**Calculated volume per atom and density for crystals that contain zinc**

Collected here are 13 crystals that contain zinc together with their volume per atom and density, as calculated in UPET with PET-OMat-S. Unlike the other columns, the mean atomic mass is not calculated but taken from the chemical formula.

```
crystal         structure  volume per atom (Å³)  mean atomic mass (u)  density (g/cm³)
ZnCdSeS                Cm                24.826                  72.2             4.83
ZnAl2Ni            P2_1/m                14.245                  44.5             5.19
Zn3Cd2O5            I-4m2                14.092                  50.1             5.90
Zn4Se3S             P-6m2                24.145                  66.3             4.56
ZnCdSnPb2Se5           Cm                27.026                 110.6             6.79
MgZnSe2            P6_3mc                25.306                  61.9             4.06
La2Zn3NiPd3Ge3       P3m1                18.381                  89.2             8.05
Zn6TeSe3S2             Cm                23.331                  68.4             4.87
La2ZnNiSb4          P-4m2                25.102                 111.1             7.35
MgZn2O3              Immm                10.029                  33.8             5.60
ZnPb2Te2Se          P-3m1                29.578                 135.7             7.62
Mg3Zn5Se7S             Pm                24.378                  61.5             4.19
Zn5CdS6                Cm                21.134                  52.6             4.14
```

Among these crystals, MgZn2O3 has the smallest volume per atom, 10.029 Å³, and ZnPb2Te2Se the largest, 29.578 Å³. The volume per atom and the mean atomic mass largely go together: a larger volume per atom usually comes with a higher mean atomic mass. Not every pair fits, however. Compared with La2Zn3NiPd3Ge3, MgZnSe2 has the larger volume per atom, 25.306 Å³ against 18.381 Å³, and still its mean atomic mass of 61.9 u is lower than the 89.2 u of La2Zn3NiPd3Ge3. Mg3Zn5Se7S and Zn6TeSe3S2 likewise break the trend: Mg3Zn5Se7S has the larger volume per atom (24.378 Å³ against 23.331 Å³), yet its mean atomic mass of 61.5 u is lower than the 68.4 u found for Zn6TeSe3S2. The 7 crystals that contain selenium have a mean volume per atom of 25.513 Å³, against 17.164 Å³ for the others.